**The band gap and mean nearest-neighbour distance of films that contain strontium from calculation**

Every value in the table below is a calculated one: the unnamed code was used with PBEsol to obtain the band gap and mean nearest-neighbour distance of 13 films that contain strontium.

```
crystal	crystal structure	film	band gap (eV)	mean nearest-neighbour distance (Å)
SrO2(100)	Cmcm	7.7 Å	2.5	1.805
Sr2HfSiO6(110)	Fm-3m	10.9 Å	1.4	1.963
SrTa2O6(10-11)	P-31m	10.4 Å	4.3	1.968
Sr3Al2O6(101)	I4/mmm	7.4 Å	2.5	2.011
Sr2ScBiO6(11-20)	R-3	5.8 Å	1.4	2.085
Sr2CoCu2S2O2(100)	I4/mmm	3.8 Å	0.0	2.166
Sr2N(11-20)	R-3m	3.8 Å	0.0	2.336
Sr3SiO(100)	Pnma	10.6 Å	0.1	2.610
Sr2ZnAsP(110)	Cmc2_1	16.3 Å	0.7	2.634
Ba2SrSi6(010)	C2/m	4.0 Å	0.0	2.680
SrMg2As2(11-20)	P-3m1	13.2 Å	1.2	2.729
SrZnAu5(100)	–	11 Å, Au at the surface	0.0	2.767
SrLa(11-20)	WC type	9.6 Å	0.0	3.592
```

A larger band gap and a smaller mean nearest-neighbour distance tend to go together in these crystals, even if not every crystal fits the pattern. Not every pair follows this pattern. Compare SrMg2As2(11-20) and Sr2CoCu2S2O2(100): SrMg2As2(11-20) has the larger band gap, 1.2 eV to 0.0 eV, and still its mean nearest-neighbour distance, 2.729 Å, is larger than the 2.166 Å of Sr2CoCu2S2O2(100). The mean nearest-neighbour distance ranges from 1.805 Å for SrO2(100) up to 3.592 Å for SrLa(11-20).